Listed are 9 crystals that contain calcium with their minimum optical phonon frequency, maximum zone-centre phonon frequency without LO shift, mean nearest-neighbour distance and shear modulus, as calculated in LAMMPS 22 Jul 2025 with rigid-ion Morse.

| crystal | structure | min. optical phonon at Γ (cm⁻¹) | max. phonon at Γ, no LO shift (cm⁻¹) | mean nearest-neighbour distance (Å) | shear modulus (GPa) |
|---|---|---|---|---|---|
| SrCa2O3 | Immm | -129 | 604.1 | 2.36 | 25.0 |
| SrCaO2 | P-6m2 | 149 | 579.2 | 2.47 | 46.1 |
| CaZn2O3 | I4/mmm | -100 | 680.9 | 2.08 | 48.7 |
| BaCa3O4 | C2/m | 111 | 526.6 | 2.40 | 50.1 |
| Ca3ZnO4 | R-3m | 59 | 635.1 | 2.30 | 53.6 |
| Ca4ZnO5 | R-3m | 45 | 634.3 | 2.32 | 54.4 |
| Ca2ZnO3 | Immm | -146 | 556.3 | 2.23 | 65.4 |
| SrCaTiSnO6 | P4mm | 67 | 798.2 | 2.11 | 96.2 |
| CaZrAl2O6 | P4/mmm | -133 | 893.2 | 1.97 | 107.5 |

Of the crystals listed, CaZrAl2O6 had the highest shear modulus, 107.5 GPa, and SrCa2O3 the lowest shear modulus, 25.0 GPa. In most pairs of crystals, the one with the higher shear modulus had the smaller mean nearest-neighbour distance. The comparison of Ca4ZnO5 with CaZn2O3 ran the other way. With 54.4 GPa against 48.7 GPa, Ca4ZnO5 had the higher shear modulus, yet its mean nearest-neighbour distance of 2.32 Å was larger than the 2.08 Å of CaZn2O3.

Imaginary phonon frequencies were listed in the table as negative numbers. Any such entry meant that the structure was not stable as it stood.